## Gap between filled and empty levels and outward shift of the neighbours of tellurium vacancies

The following table brings together 18 tellurium vacancies, with gap between filled and empty levels and outward shift of the neighbours for each, as calculated with r2SCAN in the program VASP.

```
crystal       crystal structure                                                             defect  gap between filled and empty levels (eV)  mean outward shift of neighbours (Å)
K2Te               antifluorite                                       Te vacancy, cell of 23 atoms                                      0.76                                 0.034
Zn6Te5Se                   P31m                         Te vacancy (site 1 of 2), cell of 35 atoms                                      1.37                                -0.337
Sn3Te2S                   P-3m1                                       Te vacancy, cell of 23 atoms                                      0.30                                -0.185
MgZn2TeSe2               Cmc2_1                                       Te vacancy, cell of 23 atoms                                      1.66                                -0.086
As2Te3                        –                  Te vacancy (site 2 of 2), sheet, cell of 29 atoms                                      1.26                                -0.350
Zn3Cd3Te5Se                P3m1                         Te vacancy (site 4 of 5), cell of 35 atoms                                      0.78                                -0.645
ZnTe                zinc blende                                       Te vacancy, cell of 31 atoms                                      1.95                                -0.106
Cd5Te4S                     R3m                         Te vacancy (site 4 of 4), cell of 29 atoms                                      0.74                                -0.437
Ge3Sb2Te3Se3                 Cm               Te vacancy (next to 2 Ge and 3 Sb), cell of 32 atoms                                      0.00                                -0.308
CdHg3Te4                    R3m                         Te vacancy (site 3 of 4), cell of 31 atoms                                      0.54                                -0.539
CdTe                zinc blende                                       Te vacancy, cell of 31 atoms                                      1.50                                -0.124
ZnCdHgTe3                  P3m1               Te vacancy (next to 1 Cd and 3 Hg), cell of 23 atoms                                      1.26                                -0.319
Cd2HgTe3                  I-4m2               Te vacancy (next to 2 Cd and 2 Hg), cell of 29 atoms                                      1.03                                -0.237
InBi2SbTe6                    –  Te vacancy (next to 4 Bi, 1 In and 1 Sb), sheet, cell of 19 atoms                                      0.00                                -0.109
PdPtTe4                  P2_1/c         Te vacancy (next to 2 Pd, 1 Pt and 1 Te), cell of 23 atoms                                      0.00                                 0.037
Zn5Te4Se                     Cm                         Te vacancy (site 2 of 4), cell of 29 atoms                                      1.44                                -0.328
ZnCdTe2                    P3m1               Te vacancy (next to 1 Cd and 3 Zn), cell of 35 atoms                                      1.16                                -0.182
Ge6Te5Se                     Cm                         Te vacancy (site 1 of 5), cell of 35 atoms                                      0.28                                -0.105
```

Comparing the outward shift of the neighbours with the gap between filled and empty levels reveals no obvious pattern among these crystals. Although the Te vacancy in ZnTe and the Te vacancy in Ge6Te5Se share almost the same outward shift of the neighbours, namely -0.106 Å and -0.105 Å, they differ markedly in gap between filled and empty levels, with 1.95 eV and 0.28 eV.